For each of 14 point defects in crystals that contain oxygen, the table gives outward shift of the neighbours and maximum shift of a host atom. These are rigid-ion Morse results obtained with LAMMPS 22 Jul 2025.

```
crystal	crystal structure	defect	mean outward shift of neighbours (Å)	max. shift of a host atom (Å)
Mg3Zn4O7	R3m	Mg-on-Zn antisite (site 4 of 4), cell of 42 atoms	0.0	0.023
Mg3Zn5O8	Imm2	Zn-on-Mg antisite (site 2 of 3), cell of 32 atoms	0.0	0.022
BaSrO2	C2/m	Sr-on-Ba antisite, −3.6% biaxial strain in the (11-20) plane, cell of 36 atoms	-0.1	0.082
Mg3MnO4	C2/m	Mg-on-Mn antisite, cell of 32 atoms	0.0	0.039
Sr2CaO3	P-3m1	Ca-on-Sr antisite, −2.4% biaxial strain in the (0001) plane, cell of 24 atoms	-0.1	0.071
ScZnAlO4	Imma	Al-on-Sc antisite, cell of 28 atoms	-0.1	0.123
CrFeO3	R-3	Fe-on-Cr antisite, cell of 40 atoms	0.0	0.007
Si2GeSnO8	C2/m	Ge-on-Si antisite, cell of 36 atoms	0.0	0.142
MgZn2O3	Immm	Mg-on-Zn antisite, cell of 30 atoms	0.0	0.017
SiGeO4	Cmmm	Si-on-Ge antisite, cell of 24 atoms	0.0	0.050
Mg5Zn2O7	C2/m	Zn-on-Mg antisite (site 3 of 3), cell of 28 atoms	0.0	0.015
ZrTi3O8	Cm	Zr-on-Ti antisite (site 3 of 3), cell of 36 atoms	0.1	0.145
MgZn3O4	Amm2	Mg-on-Zn antisite (site 1 of 2), cell of 32 atoms	0.0	0.026
MgZnO2	R-3m	Mg-on-Zn antisite, cell of 28 atoms	0.0	0.014
```

The data show no clear dependence of outward shift of the neighbours on maximum shift of a host atom. The 7 crystals that contain magnesium have a mean maximum shift of a host atom of 0.022 Å, the others one of 0.089 Å.